Calculated density of states near the Fermi level and maximum atomic spin moment of films that contain nickel

For 7 films that contain nickel, the density of states near the Fermi level and maximum atomic spin moment were calculated with PBEsol using SIESTA 5.4.2, and the results are collected in the table below. The calculations were performed on crystal structures that had first been relaxed with PBE.

| crystal | crystal structure | film | DOS within 0.2 eV of the Fermi level (states/eV per atom) | max. spin moment of an atom (μB) |
|---|---|---|---|---|
| Ni3Pd2(001) | C2/m | 10.9 Å | 1.7 | 0.876 |
| VNi2(010) | Immm | 5.3 Å | 1.5 | 1.124 |
| CoNiSi(110) | half-Heusler | 5.7 Å | 1.5 | 1.534 |
| CoNi2Cu3(110) | Pmmm | 6.2 Å | 1.0 | 1.796 |
| CoNiRu(11-20) | P3m1 | 6.5 Å | 1.5 | 1.843 |
| Fe2Ni2W(0001) | – | 8 Å, W at the surface | 1.2 | 2.570 |
| Fe3Co2Ni(110) | P4/mmm | 8.1 Å | 0.7 | 2.953 |

On the whole, the maximum atomic spin moment is smaller where the density of states near the Fermi level is higher. The tendency does not hold for CoNiRu(11-20) and CoNi2Cu3(110). The density of states near the Fermi level is 1.5 states/eV per atom for CoNiRu(11-20) and 1.0 states/eV per atom for CoNi2Cu3(110), but the maximum atomic spin moment of CoNiRu(11-20), 1.843 μB, is larger than the 1.796 μB of CoNi2Cu3(110). The largest maximum atomic spin moment in the table belongs to Fe3Co2Ni(110), at 2.953 μB, while the smallest is that of Ni3Pd2(001), at 0.876 μB.